Below you'll find 10 crystals that contain silicon with their density and mean nearest-neighbour distance. These are calculated values. The method was PBE, run in the unnamed plane-wave code.

| crystal | density (g/cm³) | mean nearest-neighbour distance (Å) |
|---|---|---|
| ZrHfSi2S2 (P4mm) | 6.4 | 2.6074 |
| Si2GeN4 (Pm) | 3.9 | 1.7639 |
| ZrCuSi2 (P4/nmm) | 5.6 | 2.5539 |
| Zr2WMoSi4Ge4 (Pmc2_1) | 7.5 | 2.7444 |
| MgSiN2 (I-42d) | 3.1 | 1.8500 |
| Y2Si2O7 (P2_1/c) | 4.0 | 1.7546 |
| Si4Ge2SnC3 (R3m) | 4.4 | 2.0745 |
| Ga6Si2B (P-62m) | 5.4 | 2.5937 |
| Ni7Si2Sn2 (P3m1) | 7.9 | 2.3624 |
| NbSi6C7 (R3m) | 3.7 | 1.9137 |

Zr2WMoSi4Ge4 comes out with the largest mean nearest-neighbour distance, 2.7444 Å. At the other end is Y2Si2O7, with 1.7546 Å. Crystals with a larger mean nearest-neighbour distance mostly have a higher density as well. It is a tendency, not a strict rule. ZrHfSi2S2 and Ni7Si2Sn2 go against this. ZrHfSi2S2 has the larger mean nearest-neighbour distance, 2.6074 Å against 2.3624 Å. Yet its density is lower, 6.4 g/cm³ against 7.9 g/cm³. Measured volumes are usually slightly smaller than those from PBE. So the densities here are probably slightly too low.